**Band gaps of crystals of space group R3m**

For 10 crystals of space group R3m, the table reports the band gaps. These are calculated values: the unnamed code was used with HSE06+D3(BJ) throughout. Structural relaxation was done beforehand with PBE, and the values here were calculated on those structures. Please keep in mind that the mean atomic mass follows from the formula alone and did not come out of the calculations.

| crystal | band gap (eV) | mean atomic mass (u) |
|---|---|---|
| Al2O3 | 5.7 | 20.39 |
| Si6GeC7 | 2.6 | 23.23 |
| CaMg2HgO4 | 2.4 | 44.16 |
| Al2Ga3P5 | 2.3 | 41.80 |
| YSc2InN4 | 1.8 | 43.71 |
| YSc2GaN4 | 1.6 | 38.07 |
| ZnCdO2 | 1.4 | 52.45 |
| YSc2AlN4 | 1.2 | 32.73 |
| CdHgTeSe | 0.3 | 129.89 |
| MgZnIN | 0.2 | 57.65 |

As a general tendency, the mean atomic mass is lower where the band gap is larger. Not every pair follows the trend. CaMg2HgO4, whose band gap is larger than that of YSc2AlN4 (2.4 eV versus 1.2 eV), has a mean atomic mass of 44.16 u, which is higher than the 32.73 u found for YSc2AlN4.